Here are 9 crystals of space group P3m1 with their minimum direct gaps. The values were calculated with PW91, using Quantum ESPRESSO. The crystal structures themselves had been relaxed beforehand with a different method, PBE. The mean atomic mass is fixed by the formula, so it is not something the calculations produced.

```
crystal,mean atomic mass (u),minimum direct gap (eV)
Si3Pb2C5,56,0.3
ZnCd5SeS5,72,0.7
Al5In2BN8,30,0.9
Y3Sc2GaN6,43,1.0
Y3Sc2InN6,46,1.1
Si5Ge,36,1.3
Si3Sn2C5,38,2.0
AlGaBN3,25,3.2
Si3Ge2C5,29,3.2
```

On the whole, the minimum direct gap goes down as the mean atomic mass goes up: where the mean atomic mass is higher, the minimum direct gap is mostly smaller. The tendency does not hold for Y3Sc2InN6 and Al5In2BN8. Although Y3Sc2InN6 has a higher mean atomic mass (46 u against 30 u), its minimum direct gap (1.1 eV) is larger than that of Al5In2BN8 (0.9 eV). Look at Si3Ge2C5 3.2 eV, Si3Sn2C5 2.0 eV, Si3Pb2C5 0.3 eV, where just one element goes down the periodic table within its group. The minimum direct gap decreases throughout.